## Results for crystals of space group Pmmm, volume per atom and formation energy

Here are calculated values for 17 crystals of space group Pmmm, covering volume per atom and formation energy, obtained with PBEsol using VASP.

<table>
<tr><th>crystal</th><th>volume per atom (Å³)</th><th>formation energy (eV/atom)</th></tr>
<tr><td>NbMnB4</td><td>8.4</td><td>-0.51</td></tr>
<tr><td>ErTiC4</td><td>9.2</td><td>-0.01</td></tr>
<tr><td>Hf3SiO8</td><td>9.9</td><td>-3.08</td></tr>
<tr><td>NbVCr2O8</td><td>10.1</td><td>-2.32</td></tr>
<tr><td>NaZnHF2</td><td>11.0</td><td>-1.66</td></tr>
<tr><td>CdSnB4</td><td>11.4</td><td>0.53</td></tr>
<tr><td>SrMgMn2O5</td><td>11.5</td><td>-2.03</td></tr>
<tr><td>SiGePb2O8</td><td>11.5</td><td>-1.34</td></tr>
<tr><td>FeCoPd2</td><td>12.9</td><td>0.02</td></tr>
<tr><td>SrCaZrMoO6</td><td>13.0</td><td>-2.86</td></tr>
<tr><td>MnCoNi2Pd2Pt2</td><td>13.1</td><td>-0.10</td></tr>
<tr><td>Co3RuSi8</td><td>13.1</td><td>-0.51</td></tr>
<tr><td>CoIr3</td><td>13.2</td><td>0.02</td></tr>
<tr><td>BaCaZrHfO6</td><td>14.1</td><td>-3.36</td></tr>
<tr><td>ZnAgPt2</td><td>14.9</td><td>-0.24</td></tr>
<tr><td>WMo</td><td>15.5</td><td>-0.01</td></tr>
<tr><td>ZrHf2NbSi4</td><td>16.7</td><td>-0.53</td></tr>
</table>

ZrHf2NbSi4 has the largest volume per atom in the table at 16.7 Å³, while NbMnB4 has the smallest at 8.4 Å³. In this table the formation energy and the volume per atom show no clear relation to each other.